**Worked example: density, longitudinal speed of sound and Young's modulus of crystals that contain tin**

Here we look at 14 crystals that contain tin. Their density, longitudinal speed of sound and Young's modulus were calculated with PET-OMat-S, using UPET, and are collected in the table. The mean atomic mass in the table is simply derived from the formula of each crystal.

\begin{tabular}{lrrrr}
\hline
crystal & density (g/cm³) & longitudinal speed of sound (km/s) & mean atomic mass (u) & Young's modulus (GPa) \\
\hline
CsSnI2Cl (Pmmm) & 4.075 & 2.3 & 108.2 & 14.23 \\
In2AgSn (P4/mmm) & 7.623 & 2.7 & 114.1 & 23.17 \\
TiWSnTe6 (Cm) & 7.064 & 2.1 & 124.0 & 26.93 \\
GeSn4Te4S (R3m) & 5.894 & 2.7 & 109.0 & 30.81 \\
CuSn4 (Ccce) & 7.145 & 3.0 & 107.7 & 40.61 \\
Ag5AuSn2 (Pmm2) & 10.401 & 3.1 & 121.7 & 40.62 \\
MgAgSn (half-Heusler) & 5.911 & 3.5 & 83.6 & 42.88 \\
AuPtSn2 (P-3m1) & 11.778 & 3.2 & 157.4 & 59.18 \\
CeSn3 (Cu3Au type) & 7.830 & 3.5 & 124.1 & 75.53 \\
ScHfSn (P4/nmm) & 8.084 & 3.9 & 114.1 & 87.08 \\
SnO (rock salt) & 6.669 & 4.6 & 67.4 & 88.42 \\
Si3Ge5Sn2 (Cm) & 4.580 & 4.9 & 68.5 & 95.39 \\
MnSnO3 (R3c) & 5.981 & 6.4 & 44.3 & 182.33 \\
TiSnO4 (P-42\_1m) & 5.469 & 7.4 & 38.4 & 225.11 \\
\hline
\end{tabular}

Crystals with a higher Young's modulus mostly have a higher longitudinal speed of sound as well. Check TiWSnTe6 and CsSnI2Cl for yourself. TiWSnTe6 has the higher Young's modulus (26.93 GPa, against 14.23 GPa for CsSnI2Cl), yet its longitudinal speed of sound (2.1 km/s) is lower than that of CsSnI2Cl (2.3 km/s). Averaged over the 3 crystals that contain oxygen, the Young's modulus is 165.29 GPa, against 48.77 GPa for the remaining crystals. Keep in mind that these calculations cannot show whether every crystal listed can actually be made, and some are known only on paper.